We calculated the lattice parameter a, lattice parameter b and density of 16 crystals of space group P2 with LDA, using CP2K, and list them in the following table. Mean atomic masses follow directly from the formulas and are not calculation results.

```
crystal      a (Å)  b (Å)  density (g/cm³)  mean atomic mass (u)
SiGeCO6       4.78  5.304             3.26                 23.19
AlSiGeO6      5.14  5.868             2.69                 24.85
FeSiGeO6      5.00  5.944             2.98                 28.06
Zr2TiSi3O12   5.48  5.664             3.10                 28.14
GaSiGeO6      5.21  5.901             3.11                 29.60
ZrSiO4        5.51  5.728             3.14                 30.55
ZrTi2GeO8     5.31  5.322             4.64                 32.30
Mg5ZnSeS5     5.64  5.634             2.64                 35.51
Al2Ga2AsPN2   4.96  4.930             4.47                 40.91
ZrMoSi4       4.75  6.560             5.76                 49.92
ZrTiSn2S8     5.62  7.173             4.24                 52.75
Si4GeSn3      5.78  5.818             4.61                 67.64
ZnCd5SeS5     5.75  5.755             5.04                 72.23
NiCu2Ag       4.41  5.258            10.01                 73.41
ZnHg5SeS5     5.76  5.784             7.50                108.97
ZnPb5SeS5     4.17  6.920             7.57                111.72
```

Crystals with a higher mean atomic mass tend to have a higher density as well. Exceptions exist. One is Mg5ZnSeS5, whose mean atomic mass of 35.51 u is higher than the 23.19 u of SiGeCO6, while its density of 2.64 g/cm³ is lower than the 3.26 g/cm³ of SiGeCO6. The atoms in Mg5ZnSeS5 take up more room than those in SiGeCO6, at 22.30 Å³ per atom against 11.80 Å³. That is why Mg5ZnSeS5 is the less dense crystal despite its heavier atoms. Averaged over the 7 crystals that contain oxygen, the density is 3.27 g/cm³, against 5.76 g/cm³ for the rest. Mg5ZnSeS5 sits at the bottom of the density range with 2.64 g/cm³, and NiCu2Ag at the top with 10.01 g/cm³.